This table holds calculated maximum gap near the Fermi level and distance to the site's neighbours for 10 lead-doped crystals. The method is PBE, and the program is the unnamed code.

| crystal | crystal structure | defect | max. gap near the Fermi level (eV) | mean distance to neighbours (Å) |
|---|---|---|---|---|
| ScGaIn2O6 | R3 | Pb-doped, cell of 40 atoms | 1.2 | 2.32 |
| GaInN2 | R-3m | Pb-doped, cell of 28 atoms | 0.3 | 2.41 |
| InCuO2 | R-3m | Pb-doped, cell of 28 atoms | 1.1 | 2.41 |
| Ti4Bi2O11 | C2/m | Pb-doped, cell of 34 atoms | 1.9 | 2.45 |
| NaSrIn3P4 | P-43m | Pb-doped, cell of 36 atoms | 0.4 | 2.68 |
| GeS | – | Pb-doped, sheet, cell of 32 atoms | 1.7 | 2.76 |
| TiCl3 | – | Pb-doped, sheet, cell of 32 atoms | 1.7 | 2.84 |
| InCuSe2 | P-4m2 | Pb-doped, cell of 32 atoms | 0.2 | 2.86 |
| InGeBiTe4 | – | Pb-doped, sheet, cell of 28 atoms | 0.4 | 3.25 |
| TlI | I4/mmm | Pb-doped, +1% biaxial strain in the (001) plane, cell of 32 atoms | 2.0 | 3.36 |

Of all entries, Pb-doped TlI has the largest maximum gap near the Fermi level (2.0 eV) and Pb-doped InCuSe2 the smallest (0.2 eV). Sorting by maximum gap near the Fermi level leaves the distance to the site's neighbours without a clear pattern.